For 11 crystals that contain gallium, Fermi velocity and density of states near the Fermi level were calculated with LDA using GPAW 26.7.0. The results are given below. The geometries were taken from a previous relaxation with rev-vdW-DF2.

```
crystal    structure  mean Fermi velocity (×10⁵ m/s)  DOS within 0.2 eV of the Fermi level (states/eV per atom)
GaCuO2           R3m                           1.718                                                      0.369
CsGaO2        P4/mmm                           3.125                                                      0.222
GaTe     zinc blende                           4.108                                                      0.891
GaCuO2          P4mm                           5.310                                                      0.349
GaAuO2          P4mm                           6.133                                                      0.404
GaAgTe2          R3m                           6.275                                                      0.585
GaSb          P4/nmm                           8.563                                                      0.494
GaInBiN         P3m1                           9.379                                                      0.204
GaBAsN          P3m1                          10.072                                                      0.215
GaTe       rock salt                          11.007                                                      0.418
GaSb       rock salt                          11.393                                                      0.588
```

In this table, density of states near the Fermi level and Fermi velocity appear unrelated. Of all entries, GaTe (zinc blende) shows the highest density of states near the Fermi level (0.891 states/eV per atom) and GaInBiN the lowest (0.204 states/eV per atom).